# Computed transverse speed of sound and formation energy for crystals that contain niobium

Using UPET at the PET-MAD-S 1.6 level, we calculated the transverse speed of sound and formation energy of 17 crystals that contain niobium. The table summarizes the results. Some of the crystals considered here are hypothetical, and calculations of this type cannot show whether they can be prepared.

```
crystal     structure  transverse speed of sound (km/s)  formation energy (eV/atom)
MgNbMo2          P2/m                             2.999                      0.1982
TaNb7          I4/mmm                             1.190                     -0.0029
Nb3W            Fm-3m                             1.623                     -0.0119
TaNb2W        Heusler                             1.804                     -0.0188
NbW3           P4/mmm                             2.512                     -0.0344
Nb2Ru          I4/mmm                             2.753                     -0.2238
TiNbMo2Si4       Pmm2                             3.460                     -0.2951
TaNb2C3            Cm                             2.932                     -0.3362
Ta3NbC4          Cmmm                             3.268                     -0.7281
TiNb2AlC2    P6_3/mmc                             4.747                     -0.7963
Nb4CN2          I-4m2                             3.531                     -0.9752
Nb3AsP2            Cm                             3.737                     -1.0030
Nb5MoN6         P-31m                             5.003                     -1.0575
HfNbCN          P-6m2                             3.338                     -1.0823
Hf2NbMoN4       P-6m2                             3.794                     -1.3591
Zr4NbC3N2        Imm2                             4.745                     -1.3714
Hf2NbVN4        P-6m2                             4.087                     -1.5749
```

- In most cases, the formation energy is lower where the transverse speed of sound is higher.
- Compared with HfNbCN, TiNb2AlC2 has a higher transverse speed of sound, 4.747 km/s against 3.338 km/s, and nevertheless a higher formation energy, -0.7963 eV/atom against -1.0823 eV/atom.
- Averaged over the 6 crystals that contain nitrogen, the formation energy is -1.2367 eV/atom. The remaining crystals average -0.2957 eV/atom.